The table covers 12 films with (100) faces that contain oxygen. For each one it lists the electron affinity, ionisation energy, surface energy and band gap, as calculated in VASP with PBE.

```json
[
  {"crystal": "SnO2(100)", "crystal structure": "I-4", "film": "10.0 Å", "electron affinity (eV)": 6.146, "ionisation energy (eV)": 7.9, "surface energy (J/m²)": 0.06, "band gap (eV)": 1.8},
  {"crystal": "AlGaWO6(100)", "crystal structure": "P-42_1m", "film": "9.2 Å", "electron affinity (eV)": 6.126, "ionisation energy (eV)": 7.5, "surface energy (J/m²)": 0.96, "band gap (eV)": 1.4},
  {"crystal": "In2O3(100)", "crystal structure": "C2/m", "film": "6.4 Å", "electron affinity (eV)": 5.445, "ionisation energy (eV)": 6.5, "surface energy (J/m²)": 0.48, "band gap (eV)": 1.0},
  {"crystal": "TaVO5(100)", "crystal structure": "Pmn2_1", "film": "7.5 Å", "electron affinity (eV)": 4.865, "ionisation energy (eV)": 6.8, "surface energy (J/m²)": 0.38, "band gap (eV)": 2.0},
  {"crystal": "AlGaO3(100)", "crystal structure": "C2/m", "film": "10.4 Å", "electron affinity (eV)": 4.322, "ionisation energy (eV)": 6.9, "surface energy (J/m²)": 0.60, "band gap (eV)": 2.6},
  {"crystal": "CaMnO3(100)", "crystal structure": "Pnma", "film": "5.4 Å", "electron affinity (eV)": 4.285, "ionisation energy (eV)": 5.2, "surface energy (J/m²)": 0.82, "band gap (eV)": 0.9},
  {"crystal": "TiWO5(100)", "crystal structure": "Pmn2_1", "film": "3.8 Å", "electron affinity (eV)": 4.283, "ionisation energy (eV)": 7.0, "surface energy (J/m²)": 0.41, "band gap (eV)": 2.7},
  {"crystal": "LuInO3(100)", "crystal structure": "C2/m", "film": "11.7 Å", "electron affinity (eV)": 4.172, "ionisation energy (eV)": 6.2, "surface energy (J/m²)": 0.95, "band gap (eV)": 2.1},
  {"crystal": "ZrTiO4(100)", "crystal structure": "I-4m2", "film": "5.9 Å", "electron affinity (eV)": 4.064, "ionisation energy (eV)": 6.6, "surface energy (J/m²)": 0.66, "band gap (eV)": 2.6},
  {"crystal": "LiLaTiO4(100)", "crystal structure": "P4/nmm", "film": "9.4 Å", "electron affinity (eV)": 2.701, "ionisation energy (eV)": 5.0, "surface energy (J/m²)": 0.80, "band gap (eV)": 2.3},
  {"crystal": "KLaPdO3(100)", "crystal structure": "C2/m", "film": "6.5 Å", "electron affinity (eV)": 2.533, "ionisation energy (eV)": 2.9, "surface energy (J/m²)": 0.50, "band gap (eV)": 0.4},
  {"crystal": "BaCaZr2O6(100)", "crystal structure": "Imm2", "film": "8.9 Å", "electron affinity (eV)": 2.313, "ionisation energy (eV)": 5.8, "surface energy (J/m²)": 1.03, "band gap (eV)": 3.5}
]
```

The highest ionisation energy in the table belongs to SnO2(100), at 7.9 eV, and the lowest to KLaPdO3(100), at 2.9 eV. You will see that ionisation energy and electron affinity tend to rise together: where the ionisation energy is higher, the electron affinity is mostly larger as well. A counterexample is TiWO5(100), which has a higher ionisation energy than In2O3(100) (7.0 eV against 6.5 eV) and still an electron affinity that is smaller (4.283 eV against 5.445 eV).